**The basal-plane product of resistivity and mean free path and basal-plane Drude plasma energy of elemental crystals**

Here we summarize PBE calculations in Quantum ESPRESSO 7.5 of the basal-plane product of resistivity and mean free path and basal-plane Drude plasma energy for 8 elemental crystals.

| crystal | structure | basal-plane product of resistivity and mean free path (×10⁻¹⁶ Ω m²) | basal-plane Drude plasma energy (eV) |
|---|---|---|---|
| La | P6_3/mmc | 11.8 | 3.729 |
| Ti | hcp | 12.8 | 3.761 |
| Co | hcp | 7.3 | 6.239 |
| Tc | hcp | 5.7 | 7.486 |
| Cd | hcp | 11.5 | 7.653 |
| Zn | hcp | 10.3 | 8.493 |
| Al | I4_1/amd | 5.1 | 12.037 |
| Al | P6/mmm | 4.7 | 12.897 |

Of all the crystals listed, Ti has the largest basal-plane product of resistivity and mean free path (12.8 ×10⁻¹⁶ Ω m²) and Al (P6/mmm) the smallest (4.7 ×10⁻¹⁶ Ω m²). In general, crystals with a larger basal-plane product of resistivity and mean free path have a lower basal-plane Drude plasma energy, although the relation is only approximate.

One exception is Cd, with a basal-plane product of resistivity and mean free path of 11.5 ×10⁻¹⁶ Ω m² and a basal-plane Drude plasma energy of 7.653 eV, compared with Co, with a basal-plane product of resistivity and mean free path of 7.3 ×10⁻¹⁶ Ω m² and a basal-plane Drude plasma energy of 6.239 eV. Its basal-plane product of resistivity and mean free path is larger, but its basal-plane Drude plasma energy is higher. Zn and Tc also go against the tendency. The basal-plane product of resistivity and mean free path of Zn is larger (10.3 ×10⁻¹⁶ Ω m² against 5.7 ×10⁻¹⁶ Ω m²), but its basal-plane Drude plasma energy (8.493 eV) is higher than that of Tc (7.486 eV).